Below are calculated values of the minimum direct gaps for 10 crystals that contain oxygen. The method throughout was LDA+U, run in SIESTA. Before these calculations, all structures were relaxed with PBEsol. Unlike the other columns, the mean atomic mass is not a computed quantity but follows from the formula.

```
crystal             minimum direct gap (eV)  mean atomic mass (u)
Al2AsPO8 (I-4)                          4.5                 23.99
ZrHfO4 (R-3m)                           3.5                 55.62
Sr2ZrTiO6 (I4/m)                        3.0                 41.03
V2AuSbO7 (C2)                           2.0                 48.42
AlInCu2O4 (R-3m)                        1.9                 41.61
Sr2TiPbO6 (P4/mmm)                      1.6                 52.63
Ti2AlAuO6 (Pmm2)                        1.5                 41.57
TiSiO4 (Cmmm)                           1.3                 23.32
Cu2O (Pn-3m)                            0.8                 47.70
TaVO5 (I4mm)                            0.2                 44.56
```

For minimum direct gap, the extremes are Al2AsPO8 at 4.5 eV and TaVO5 at 0.2 eV, the former being the largest and the latter the smallest in the set. As far as this table goes, knowing the mean atomic mass of a crystal tells one little about its minimum direct gap.

Not all of these crystals need exist outside calculations. Some are purely hypothetical, and these results say nothing about whether they can be made.